# Density of states near the Fermi level and distance to the site's neighbours of point defects in crystals that contain nitrogen

The table below lists the density of states near the Fermi level and distance to the site's neighbours of 11 point defects in crystals that contain nitrogen, calculated with PBEsol in Quantum ESPRESSO.

| crystal | crystal structure | defect | DOS within 0.4 eV of the Fermi level (states/eV per atom) | mean distance to neighbours (Å) |
|---|---|---|---|---|
| TiN | rock salt | Na-doped, cell of 54 atoms | 0.38 | 2.19 |
| Zr5HfCN5 | P3m1 | O-doped, cell of 36 atoms | 0.30 | 2.35 |
| Zr2TiN3 | P-3m1 | 8.33% F | 0.39 | 2.37 |
| Ti8Al4CN3 | P-3m1 | 11.1% O | 0.44 | 2.09 |
| CrWN2 | Pmm2 | 25% Nb, −1.6% biaxial strain in the (001) plane | 0.56 | 2.13 |
| Ta2VN3 | P-6 | 8.33% Hf | 0.18 | 2.17 |
| Ti3VC2N2 | R3m | 12.5% S | 0.36 | 2.31 |
| HfTi3N4 | R-3m | Zr-doped, cell of 32 atoms | 0.38 | 2.23 |
| Ta3Nb3CN5 | P4mm | 20% Se | 0.42 | 2.70 |
| TaWMoN3 | R3 | Bi-doped, cell of 24 atoms | 0.41 | 2.41 |
| B4AsN3 | Pmm2 | 12.5% Ge | 0.16 | 1.97 |

The density of states near the Fermi level and the distance to the site's neighbours appear to vary independently here. Of all the crystals in the table, Ta3Nb3CN5 with 20% Se has the largest distance to the site's neighbours (2.70 Å) and B4AsN3 with 12.5% Ge has the smallest distance to the site's neighbours (1.97 Å).